Calculated shear modulus, elastic constant C12 and elastic constant C33 of crystals of space group P3m1 that contain nitrogen

I ran PET-OMat-S calculations in UPET 0.3.1 for 7 crystals of space group P3m1 that contain nitrogen, and the table gives the resulting shear modulus, elastic constant C12 and elastic constant C33.

```
crystal,shear modulus (GPa),C12 (GPa),C33 (GPa)
VWN2,233.34,214.39,781.88
TaW2MoCN3,219.66,219.99,727.05
Ta2Mo3CN4,185.63,205.38,697.67
ZrCr3CN3,151.53,95.41,658.64
Zr2VCN2,146.13,146.61,416.05
Hf4TiNbN6,136.83,157.34,394.13
Ga3As2N,35.57,53.87,162.00
```

The shear modulus ranges from 35.57 GPa for Ga3As2N to 233.34 GPa for VWN2. The ranking by elastic constant C33 matches the ranking by shear modulus for every crystal listed.

Some of the crystals considered exist only on paper, and calculations of this type do not indicate which of them can be made.